Minimum optical phonon frequency and band gap of crystals that contain germanium

This table contains 12 crystals that contain germanium with their minimum optical phonon frequency and band gap, calculated with PBE in VASP.

| crystal | structure | min. optical phonon at Γ (cm⁻¹) | band gap (eV) |
|---|---|---|---|
| Hf3GeO8 | P-43m | 99.43 | 4.323 |
| GeSiO3 | Amm2 | −61.28 | 2.781 |
| TiCd2GeO6 | R3 | 103.11 | 2.209 |
| MgGe2TeO6 | Fm-3m | −241.61 | 2.018 |
| TiGeO3 | P4mm | −94.24 | 1.729 |
| GeSnC14 | P-4m2 | 219.95 | 1.672 |
| Cs2GePbCl6 | P4/mmm | −157.77 | 1.397 |
| GeSn3O8 | R-3 | 85.82 | 0.566 |
| ZnGeO2 | P3m1 | 53.62 | 0.540 |
| Si5Ge3 | P-43m | 99.40 | 0.528 |
| Zr2SiGe | Pmmm | 86.61 | 0.000 |
| ScRuGe2 | Heusler | 87.19 | 0.000 |

The values of band gap give no clear indication of minimum optical phonon frequency here. The highest minimum optical phonon frequency in the table is that of GeSnC14 (219.95 cm⁻¹), the lowest that of MgGe2TeO6 (−241.61 cm⁻¹). In the phonon tables, imaginary frequencies are listed as negative numbers. Any such entry indicates that the structure is not stable in this form.